# Table: band gaps for crystals that contain oxygen

The table lists band gaps for 14 crystals that contain oxygen, calculated with r2SCAN in Quantum ESPRESSO. The crystal structures come from an earlier relaxation with PBE+D3(BJ). The mean atomic mass is not a calculated result. It follows from the formula.

```
crystal     structure  band gap (eV)  mean atomic mass (u)
HgO       zinc blende            0.0                108.29
HgO              Imm2            0.3                108.29
ZnO       zinc blende            1.1                 40.69
ZnO          wurtzite            1.2                 40.69
ZnO          P4_2/mnm            1.2                 40.69
HgO            P3_221            1.4                108.29
BaZrI2O2         P4mm            1.4                 85.73
CaZrI2O2         P4mm            1.4                 69.52
SrZrI2O2         P4mm            1.6                 77.44
PtO2           P6_3mc            1.6                 75.69
CrO3             Ama2            2.3                 25.00
MgZrO3           P4mm            2.9                 32.71
MgTiO3           P4mm            3.5                 24.03
LiHO           P4/nmm            4.9                  7.98
```

Of all entries, HgO (zinc blende) shows the smallest band gap, 0.0 eV, and LiHO the largest band gap, 4.9 eV. Sorting by band gap roughly reverses the order by mean atomic mass: the larger the band gap, the lower the mean atomic mass, on the whole. Not every pair follows the rule. The band gap of HgO (P3_221) is larger than that of ZnO (zinc blende), 1.4 eV against 1.1 eV, yet its mean atomic mass, 108.29 u, is higher than that of ZnO (zinc blende), 40.69 u. Another case: SrZrI2O2 shows a larger band gap than ZnO (wurtzite) does (1.6 eV and 1.2 eV), and still its mean atomic mass, at 77.44 u, is higher than the 40.69 u of ZnO (wurtzite).